This table brings together 14 crystals that contain gallium and their formation energy, density and volume per atom. The numbers come from MACE-MPA-0 calculations run in MACE 0.3.16. The mean atomic mass is fixed by the formula, so it is not a calculated result like the rest.

| crystal | structure | formation energy (eV/atom) | density (g/cm³) | mean atomic mass (u) | volume per atom (Å³) |
|---|---|---|---|---|---|
| AlGaIn6S8 | Amm2 | −0.56 | 4.0 | 65.13 | 26.9 |
| Al2Ga3As4P | R3m | −0.42 | 4.3 | 59.38 | 23.0 |
| Al2Ga4Sb2PN3 | Pm | −0.27 | 4.6 | 54.11 | 19.3 |
| AlGa3AsN3 | Amm2 | −0.35 | 5.2 | 44.14 | 14.2 |
| AlGa3AsN3 | P3m1 | −0.51 | 5.4 | 44.14 | 13.7 |
| Ga2In4Sb3As3 | C2 | −0.19 | 5.4 | 99.06 | 30.6 |
| YSc3Ga2N6 | P3m1 | −1.21 | 5.4 | 37.27 | 11.4 |
| Ga2AsN | R3m | −0.14 | 5.5 | 57.09 | 17.3 |
| BaScGa8 | C2/m | −0.34 | 5.9 | 74.01 | 20.9 |
| Ga2SeO2 | I4/mmm | −1.05 | 6.0 | 50.08 | 13.9 |
| ScGaIn2N4 | I-4m2 | −0.31 | 7.0 | 50.04 | 11.9 |
| NdGaO3 | R-3c | −2.78 | 7.3 | 52.39 | 11.8 |
| GaIn2N3 | P-3m1 | 0.19 | 8.0 | 56.90 | 11.9 |
| Ta12GaGe3 | Fm-3 | −0.19 | 15.3 | 153.69 | 16.6 |

Of all the crystals in the table, Ga2In4Sb3As3 has the largest volume per atom at 30.6 Å³, while YSc3Ga2N6 has the smallest volume per atom at 11.4 Å³. On the whole, crystals with a higher mean atomic mass also have a larger volume per atom, though not every pair follows this. Ta12GaGe3 goes against this: its mean atomic mass is higher than that of Al2Ga3As4P (153.69 u against 59.38 u), yet its volume per atom is smaller (16.6 Å³ against 23.0 Å³). The mean volume per atom is 14.2 Å³ among the 7 crystals that contain nitrogen, compared with 20.5 Å³ among the rest.